### Comparing effective electron mass and band gap in crystals of space group P-43m

The table below collects the effective electron mass and band gap for 6 crystals of space group P-43m, computed with PBE in ABINIT. One thing to keep in mind is that the structures were relaxed beforehand with a different method, PBEsol. As for the mean atomic mass, that's read straight off the formula rather than computed.

| crystal | electron mass (mₑ) | band gap (eV) | mean atomic mass (u) |
|---|---|---|---|
| Si5Sn3 | 0.17 | 0.5 | 62 |
| Al4As3P | 0.30 | 1.3 | 45 |
| Cs4SnS4 | 0.57 | 2.4 | 87 |
| Ga3BP4 | 0.28 | 1.2 | 43 |
| Al4AsP3 | 0.30 | 1.3 | 34 |
| GaB3P4 | 0.24 | 0.4 | 28 |

If we look down the effective electron mass column, Cs4SnS4 has the largest effective electron mass, 0.57 mₑ, while Si5Sn3 has the smallest effective electron mass, 0.17 mₑ. On the whole, effective electron mass and band gap go up together, in the sense that crystals whose effective electron mass is larger mostly have a larger band gap. Not every pair fits. With 0.24 mₑ, GaB3P4 has a larger effective electron mass than Si5Sn3 (0.17 mₑ), and still its band gap of 0.4 eV is smaller than that of Si5Sn3, 0.5 eV.